Values of electron affinity and minimum direct gap calculated for films that contain oxygen

We calculated the electron affinity and minimum direct gap of 8 films that contain oxygen with TM in VASP and list the results below. Structural relaxation preceded these calculations and used HSE06.

```
crystal          crystal structure    film  electron affinity (eV)  minimum direct gap (eV)
Ga2O3(010)                    Pbcn  10.0 Å                     5.5                     1.19
CaSnO3(10-11)                  R-3  13.6 Å                     3.2                     1.94
GaBiTeO6(11-20)               P312   7.8 Å                     4.7                     2.39
NbGaO4(001)                   P2/c   9.9 Å                     4.1                     2.80
ZnSiO3(11-20)                  R-3   9.5 Å                     4.1                     3.04
ScZrTaO6(100)               P4_2nm   9.6 Å                     4.0                     3.67
HfO2(110)                   P2_1/c   3.6 Å                     2.7                     3.97
SrTa2O6(10-11)               P-31m  10.4 Å                     2.8                     4.35
```

No crystal in the table exceeds SrTa2O6(10-11) in minimum direct gap, at 4.35 eV, and none falls below Ga2O3(010), at 1.19 eV. The minimum direct gap broadly decreases as the electron affinity increases across the table.

Compared with CaSnO3(10-11), ZnSiO3(11-20) has a larger electron affinity (4.1 eV against 3.2 eV) but a larger minimum direct gap (3.04 eV against 1.94 eV), contrary to the trend. Splitting the table into the 3 crystals that contain gallium and the rest gives a mean minimum direct gap of 2.13 eV for the first group and 3.39 eV for the second.